## Computed density of states near the Fermi level, degree of spin polarisation near the Fermi level and maximum atomic spin moment of selected crystals that contain cobalt

This table holds calculated density of states near the Fermi level, degree of spin polarisation near the Fermi level and maximum atomic spin moment for 15 crystals that contain cobalt. The calculations were done in FLEUR at the PBEsol level. The crystal structures had been relaxed with r2SCAN before these calculations. Mind that the mean atomic mass is not calculated here. It is fixed by the chemical formula.

```
crystal              mean atomic mass (u)  DOS within 0.2 eV of the Fermi level (states/eV per atom)  degree of spin polarisation (%)  max. spin moment of an atom (μB)
NbCo2Pt (P4/mmm)                    101.5                                                      0.514                            41.21                             0.508
Al4Co2Pt (Cm)                        60.1                                                      0.602                            33.74                             0.551
MnFe2CoPt2 (P4/mmm)                 102.6                                                      0.609                            44.93                             3.826
CoSi (Pmmn)                          43.5                                                      0.626                             3.92                             0.451
Fe3CoB4 (Pm)                         33.7                                                      0.681                            68.69                             1.382
TiAl3Co3W (R-3m)                     61.2                                                      0.714                            20.73                             0.441
CoRu7 (P-6m2)                        95.8                                                      0.884                             2.97                             1.244
CoSi (CsCl type)                     43.5                                                      0.896                            56.48                             0.514
InCoAgAu (F-43m)                    119.6                                                      1.068                            64.29                             1.247
CoCu3 (P6_3/mmc)                     62.4                                                      1.186                            72.42                             1.425
Co4W (I4/m)                          83.9                                                      1.298                            30.43                             1.067
CoNi3 (I4/mmm)                       58.8                                                      1.350                            75.94                             1.756
TaCo (WC type)                      119.9                                                      1.424                            19.65                             0.767
CoO (rock salt)                      37.5                                                      1.936                            77.35                             2.551
InCo2 (P6_3/mmc)                     77.6                                                      2.012                            74.59                             1.626
```

If one sorts the crystals by degree of spin polarisation near the Fermi level, the maximum atomic spin moment mostly increases along with it: a higher degree of spin polarisation near the Fermi level tends to come with a larger maximum atomic spin moment. Compare NbCo2Pt with CoRu7. The degree of spin polarisation near the Fermi level of NbCo2Pt is higher (41.21 % against 2.97 %), while its maximum atomic spin moment is smaller (0.508 μB against 1.244 μB), contrary to the tendency. No crystal in the table exceeds the degree of spin polarisation near the Fermi level of CoO, which is 77.35 %, and none falls below that of CoRu7, which is 2.97 %.